## Calculated mean nearest-neighbour distance, ionisation energy and band gap for films with (010) faces

Calculated values of the mean nearest-neighbour distance, ionisation energy and band gap for 12 films with (010) faces are collected in the table. The calculations used PBEsol in VASP.

```
crystal          crystal structure                   film  mean nearest-neighbour distance (Å)  ionisation energy (eV)  band gap (eV)
Pb2TeS(010)                   C2/m                 11.0 Å                               2.8947                     4.5          0.169
Sb4Te5Se(010)                 C2/m                  8.5 Å                               2.7620                     4.8          0.592
BiSbSe3(010)                    Cc                 11.2 Å                               2.6794                     4.9          0.862
MnSbS2Br(010)                 C2/m                  7.6 Å                               2.4654                     5.2          0.701
Al6Sb3AsP2(010)                 Cm                 18.6 Å                               2.4524                     4.8          0.335
Al2In3As4N(010)                R3m                  8.1 Å                               2.3808                     5.2          0.774
Ag2O3(010)                    Fdd2                 12.8 Å                               1.9696                     6.6          0.184
Zn3CdO4(010)                    Cm                  5.0 Å                               1.9298                     5.9          1.300
Al2GaN3(010)                  Imm2                  9.4 Å                               1.8579                     5.7          2.219
MgSiN2(010)                 Pna2_1                  6.5 Å                               1.7745                     5.5          2.673
V2CdO6(010)                   C2/m                  7.2 Å                               1.7397                     7.5          2.773
La3B3S2O7(010)                   –  8 Å, S at the surface                               1.6332                     5.4          1.971
```

In most cases, a crystal with a larger mean nearest-neighbour distance has a smaller band gap. BiSbSe3(010) goes against this tendency. Its mean nearest-neighbour distance is larger than that of Ag2O3(010) (2.6794 Å against 1.9696 Å), yet its band gap, 0.862 eV, is larger than the 0.184 eV of Ag2O3(010). Splitting the table, the 3 crystals that contain nitrogen give a mean band gap of 1.889 eV and the remaining ones 0.987 eV.